### How crystals of two elements compare in width of the top valence band and shortest interatomic distance

For 9 crystals of two elements, we calculate the width of the top valence band and shortest interatomic distance with PBEsol, running the calculations in the unnamed plane-wave code, and collect the results in the table below. The mean atomic mass is simple arithmetic on the formula, not an output of the calculations.

<table>
<tr><th>crystal</th><th>structure</th><th>top valence band width (eV)</th><th>shortest distance (Å)</th><th>mean atomic mass (u)</th></tr>
<tr><td>TlBr</td><td>zinc blende</td><td>1.38</td><td>3.166</td><td>142.14</td></tr>
<tr><td>CdTe</td><td>zinc blende</td><td>2.21</td><td>2.810</td><td>120.00</td></tr>
<tr><td>AgI</td><td>rock salt</td><td>2.78</td><td>2.992</td><td>117.39</td></tr>
<tr><td>HgF2</td><td>fluorite</td><td>0.27</td><td>2.398</td><td>79.53</td></tr>
<tr><td>MgSe</td><td>rock salt</td><td>2.57</td><td>2.725</td><td>51.64</td></tr>
<tr><td>BAs</td><td>zinc blende</td><td>5.27</td><td>2.065</td><td>42.87</td></tr>
<tr><td>GaN</td><td>P4_2/mnm</td><td>1.95</td><td>1.917</td><td>41.87</td></tr>
<tr><td>CaO</td><td>rock salt</td><td>1.26</td><td>2.384</td><td>28.04</td></tr>
<tr><td>Li2S</td><td>antifluorite</td><td>1.86</td><td>2.449</td><td>15.31</td></tr>
</table>

We find no obvious pattern linking the width of the top valence band to the mean atomic mass across the table. The width of the top valence band ranges from 0.27 eV for HgF2 up to 5.27 eV for BAs.